We calculate the density and mean nearest-neighbour distance of 8 crystals that contain zinc with MACE-MPA-0+D3(BJ), using MACE, and collect the results in the table below. Unlike the other columns, the mean atomic mass needs no calculation. The formula gives it.

```json
[
  {"crystal": "Zn3HgSe4", "structure": "Pm", "density (g/cm³)": 6.064, "mean atomic mass (u)": 89.08, "mean nearest-neighbour distance (Å)": 2.479},
  {"crystal": "ZnCd3Se2S2", "structure": "Cmm2", "density (g/cm³)": 5.111, "mean atomic mass (u)": 78.08, "mean nearest-neighbour distance (Å)": 2.458},
  {"crystal": "Cs3ZnCl5", "structure": "I4/mcm", "density (g/cm³)": 3.423, "mean atomic mass (u)": 71.26, "mean nearest-neighbour distance (Å)": 2.817},
  {"crystal": "ZnPbO3", "structure": "C2/m", "density (g/cm³)": 7.679, "mean atomic mass (u)": 64.12, "mean nearest-neighbour distance (Å)": 2.040},
  {"crystal": "ZnAg2SiS4", "structure": "Pc", "density (g/cm³)": 4.419, "mean atomic mass (u)": 54.68, "mean nearest-neighbour distance (Å)": 2.249},
  {"crystal": "MgZnGeSnO6", "structure": "R3", "density (g/cm³)": 5.789, "mean atomic mass (u)": 37.70, "mean nearest-neighbour distance (Å)": 1.966},
  {"crystal": "MgZn4O5", "structure": "I4/mmm", "density (g/cm³)": 6.163, "mean atomic mass (u)": 36.58, "mean nearest-neighbour distance (Å)": 2.132},
  {"crystal": "MgZn3O4", "structure": "R3m", "density (g/cm³)": 4.880, "mean atomic mass (u)": 35.56, "mean nearest-neighbour distance (Å)": 1.985}
]
```

Now compare mean atomic mass and mean nearest-neighbour distance. Crystals with a higher mean atomic mass mostly have a larger mean nearest-neighbour distance as well. This is a tendency, not a strict rule. Here is a case that breaks the rule. Zn3HgSe4 has a mean atomic mass of 89.08 u, Cs3ZnCl5 one of 71.26 u. So the mean atomic mass is higher for Zn3HgSe4. Its mean nearest-neighbour distance is 2.479 Å, though, and that is smaller than 2.817 Å for Cs3ZnCl5. Start with the extremes. Cs3ZnCl5 has the largest mean nearest-neighbour distance in the table, at 2.817 Å. MgZnGeSnO6 has the smallest, at 1.966 Å.